For 10 crystals of space group I4/mmm, we calculated the mean nearest-neighbour distance, elastic constant C11, minimum optical phonon frequency and elastic constant C44 with SevenNet-0, using SevenNet 0.13.0. The results are collected in the table below.

```
crystal	mean nearest-neighbour distance (Å)	C11 (GPa)	min. optical phonon at Γ (cm⁻¹)	C44 (GPa)
Mg4CuS5	2.5384	115.89	-47.81	34.6
CoNi2Ge6	2.4652	128.70	58.94	18.8
ScNi2Ge2	2.4700	142.41	64.22	24.1
Ba3V2O7	2.1669	146.60	45.80	39.4
Ca3Ru2O7	2.0810	189.05	-144.97	41.1
MgPd2Pt5	2.7851	219.76	59.81	65.0
CaLa2Cu2O6	2.1190	240.49	29.30	19.4
Mg6ZnO7	2.1236	264.44	97.29	99.5
Mg6CdO7	2.1033	266.86	77.11	82.6
Mg6HgO7	2.0966	272.94	-199.69	69.8
```

Looking at the elastic constant C11, the largest value belongs to Mg6HgO7 (272.94 GPa) and the smallest to Mg4CuS5 (115.89 GPa). On the whole, the elastic constant C44 rises with the elastic constant C11. One exception is given by CaLa2Cu2O6 and Ba3V2O7: the elastic constant C11 is higher for CaLa2Cu2O6 (240.49 GPa) than for Ba3V2O7 (146.60 GPa), while the elastic constant C44 is lower for CaLa2Cu2O6 (19.4 GPa) than for Ba3V2O7 (39.4 GPa). Down the group, the elastic constant C11 increases without interruption: Mg6ZnO7 264.44 GPa, Mg6CdO7 266.86 GPa, Mg6HgO7 272.94 GPa. We list imaginary phonon frequencies as negative numbers in the table. Any negative entry therefore shows that the structure is unstable in this form.